### Calculated band gap, density and volume per atom of crystals that contain zinc

This report covers 9 crystals that contain zinc. Their band gap, density and volume per atom were obtained from PBEsol+D3(BJ)+U calculations carried out in VASP 6.6.1 and are given in the following table. The mean atomic mass listed in the table is not a result of the calculations but follows directly from the chemical formula.

<table>
<tr><th>crystal</th><th>structure</th><th>band gap (eV)</th><th>density (g/cm³)</th><th>volume per atom (Å³)</th><th>mean atomic mass (u)</th></tr>
<tr><td>ZnCu2GeTe4</td><td>I-42m</td><td>0.000</td><td>6.316</td><td>25.5</td><td>97</td></tr>
<tr><td>ZnCdTe2</td><td>P-4m2</td><td>1.087</td><td>6.055</td><td>29.7</td><td>108</td></tr>
<tr><td>ZnCdTeSe</td><td>Pmm2</td><td>0.758</td><td>5.994</td><td>26.6</td><td>96</td></tr>
<tr><td>ZnCu2GeSe4</td><td>I-42m</td><td>0.352</td><td>5.889</td><td>20.5</td><td>73</td></tr>
<tr><td>ZnCdSn2As4</td><td>I-4</td><td>0.000</td><td>5.808</td><td>25.6</td><td>89</td></tr>
<tr><td>ZnSnAs2</td><td>I-42d</td><td>0.258</td><td>5.777</td><td>24.0</td><td>83</td></tr>
<tr><td>Zn2TeS</td><td>P-4m2</td><td>1.114</td><td>5.432</td><td>22.2</td><td>73</td></tr>
<tr><td>ZnCdSeS</td><td>P3m1</td><td>0.762</td><td>5.389</td><td>22.2</td><td>72</td></tr>
<tr><td>ZnCu2GeS4</td><td>I-42m</td><td>1.165</td><td>4.693</td><td>17.4</td><td>49</td></tr>
</table>

At the upper end of the range, ZnCu2GeTe4 reaches a density of 6.316 g/cm³. At the lower end stands ZnCu2GeS4, with 4.693 g/cm³. Where the density is higher, the mean atomic mass is usually higher too.

ZnCu2GeSe4 and ZnSnAs2 form an exception: the higher density belongs to ZnCu2GeSe4 (5.889 g/cm³, compared with 5.777 g/cm³), whereas its mean atomic mass (73 u) is lower than that of ZnSnAs2 (83 u). Taking separately the 3 crystals that contain sulfur, one obtains a mean density of 5.171 g/cm³. The other crystals give a mean of 5.973 g/cm³.

Band gaps obtained with PBEsol+D3(BJ)+U tend to be smaller than the corresponding measured gaps. Whether every one of these crystals can be prepared is not shown by calculations of this kind, and some exist only on paper.